## Computed change in volume per atom, density of states near the Fermi level and distance to the site's neighbours for point defects in crystals that contain sulfur

For 7 point defects in crystals that contain sulfur, the table lists change in volume per atom, density of states near the Fermi level and distance to the site's neighbours. These are calculated values, obtained with r2SCAN+D3(BJ) in the unnamed code.

\begin{tabular}{lrrrrr}
\hline
crystal & crystal structure & defect & change in volume (\%) & DOS within 0.4 eV of the Fermi level (states/eV per atom) & mean distance to neighbours (Å) \\
\hline
Hf2TeSe2S & P3m1 & 25\% I & 1.904 & 0.244 & 2.9254 \\
NbSeS & Pm & 12.5\% Bi & 4.363 & 0.423 & 2.8106 \\
TaW2MoS8 & Pmm2 & P-doped, cell of 24 atoms & 0.083 & 0.230 & 2.4293 \\
TaS2 & R-3m & F-doped, cell of 24 atoms & -0.410 & 0.451 & 2.3358 \\
Ta2W2TeS7 & P3m1 & Bi-doped, cell of 36 atoms & 0.443 & 0.296 & 3.1036 \\
NbS2 & P6\_3/mmc & 25\% P & -1.352 & 0.483 & 2.3515 \\
NbWSeS3 & Cm & Te-doped, cell of 24 atoms & 1.503 & 0.400 & 2.7473 \\
\hline
\end{tabular}

On the whole, crystals with a larger change in volume per atom also have a larger distance to the site's neighbours, though not without exceptions. NbSeS with 12.5% Bi has a larger change in volume per atom than Bi-doped Ta2W2TeS7 (4.363 % against 0.443 %), but its distance to the site's neighbours, 2.8106 Å, is smaller than that of Bi-doped Ta2W2TeS7, 3.1036 Å. The 3 crystals that contain selenium have a mean change in volume per atom of 2.590 %, compared with −0.309 % for the rest. Of all the crystals here, NbSeS with 12.5% Bi has the largest change in volume per atom (4.363 %) and NbS2 with 25% P the smallest (−1.352 %).